### Table of longitudinal speed of sound and Poisson's ratio for crystals that contain boron

The following table gives calculated values of longitudinal speed of sound and Poisson's ratio for 17 crystals that contain boron. All calculations used PET-OMAD-S and were run in UPET.

| crystal | structure | longitudinal speed of sound (km/s) | Poisson's ratio |
|---|---|---|---|
| InBSb2 | P3m1 | 3.7 | 0.328 |
| GaAg2BSe3S | P1 | 4.0 | 0.345 |
| Ga3InB2Sb6 | P3m1 | 4.0 | 0.288 |
| Ta4B3 | R3m | 4.8 | 0.352 |
| In2B3As5 | Imm2 | 5.2 | 0.261 |
| In3BP4 | P-43m | 5.3 | 0.289 |
| LuNi2B2C | I4/mmm | 5.8 | 0.328 |
| AlBAs2 | R3m | 5.9 | 0.257 |
| GaBP2 | P3m1 | 7.2 | 0.250 |
| V10SiPbB4 | I422 | 7.3 | 0.221 |
| ScZrBC2 | Cmcm | 7.6 | 0.276 |
| Y2HfB6 | R-3m | 7.6 | 0.141 |
| NbMo2B6 | R-3m | 8.2 | 0.243 |
| Zr2VB6 | R-3m | 9.4 | 0.169 |
| Ti2NbB6 | R-3m | 9.9 | 0.127 |
| AlGaB2N4 | R3m | 10.0 | 0.271 |
| Sc2TiB6 | R-3m | 10.8 | 0.124 |

At one end of the longitudinal speed of sound range stands Sc2TiB6 with 10.8 km/s. At the other end stands InBSb2 with 3.7 km/s. As a rule, though not without exception, a crystal with a higher longitudinal speed of sound has a lower Poisson's ratio. Compare AlGaB2N4 and V10SiPbB4: the longitudinal speed of sound is 10.0 km/s for AlGaB2N4 and 7.3 km/s for V10SiPbB4, so AlGaB2N4 has the higher longitudinal speed of sound. Its Poisson's ratio, however, is higher: 0.271 against 0.221. A further exception is ScZrBC2. Its longitudinal speed of sound is higher than that of AlBAs2 (7.6 km/s against 5.9 km/s), yet its Poisson's ratio is higher (0.276 against 0.257). Averaged over the 4 crystals that contain indium, the longitudinal speed of sound is 4.5 km/s, compared with 7.6 km/s for the remaining crystals.